In this exercise we look at 9 films with (010) faces that contain oxygen. Their work function, mean nearest-neighbour distance and density of states near the Fermi level were calculated with r2SCAN, using the unnamed plane-wave code, and are listed in the table.

```
crystal,crystal structure,film,work function (eV),mean nearest-neighbour distance (Å),DOS within 0.2 eV of the Fermi level (states/eV per atom)
AlWO4(010),P2_1/c,9.0 Å,4.8,1.84,0.399
TiNb3O8(010),Cmmm,10.4 Å,4.0,1.94,0.550
Pb5Se2O8(010),–,"15 Å, Se at the surface",5.5,2.19,0.116
Pb5S2O8(010),–,"15 Å, S at the surface",6.3,2.18,0.110
Cd5HgO6(010),C2/m,10.0 Å,4.9,2.28,0.186
Ba3IrSO5(010),–,"12 Å, S at the surface",3.9,2.16,0.294
TiWO4(010),Cmmm,3.4 Å,4.6,1.92,0.635
Ti3Nb3S2O10(010),–,"10 Å, S at the surface",5.2,1.98,0.497
YWO4(010),Cmmm,10.3 Å,3.7,1.99,0.443
```

At the top of the range of density of states near the Fermi level is TiWO4(010) with 0.635 states/eV per atom. At the bottom is Pb5S2O8(010) with 0.110 states/eV per atom. On the whole, the density of states near the Fermi level is lower where the mean nearest-neighbour distance is larger. Against this tendency, TiNb3O8(010) has a larger mean nearest-neighbour distance than AlWO4(010) (1.94 Å against 1.84 Å) and still a higher density of states near the Fermi level (0.550 states/eV per atom against 0.399 states/eV per atom). Another case to look at is Cd5HgO6(010) compared with Pb5S2O8(010). Although Cd5HgO6(010) has the larger mean nearest-neighbour distance of the two, at 2.28 Å against 2.18 Å, its density of states near the Fermi level is higher: 0.186 states/eV per atom for Cd5HgO6(010), 0.110 states/eV per atom for Pb5S2O8(010).